The table below lists the volume per atom and density of states near the Fermi level of 6 crystals of space group P2_1/m that contain phosphorus, as calculated with PBE in VASP 6.6.1. The mean atomic mass is not a result of the calculations. It follows directly from the chemical formula.

```
crystal  volume per atom (Å³)  mean atomic mass (u)  DOS within 0.2 eV of the Fermi level (states/eV per atom)
ZrHfPdP                 18.05                   102                                                        0.7
Zr2NiP                  16.81                    68                                                        0.7
ZrHfCoP                 16.43                    90                                                        0.8
ZrHfNiP                 16.53                    90                                                        0.7
ZrHfCuP                 16.92                    91                                                        0.7
ZrHfPtP                 18.17                   124                                                        0.5
```

Crystals with a larger volume per atom mostly have a lower density of states near the Fermi level. In the series ZrHfNiP 16.53 Å³, ZrHfPdP 18.05 Å³, ZrHfPtP 18.17 Å³, only one element changes, moving down its group, and the volume per atom rises at each step.

PBE usually gives volumes slightly larger than measured, and so densities that are slightly too low.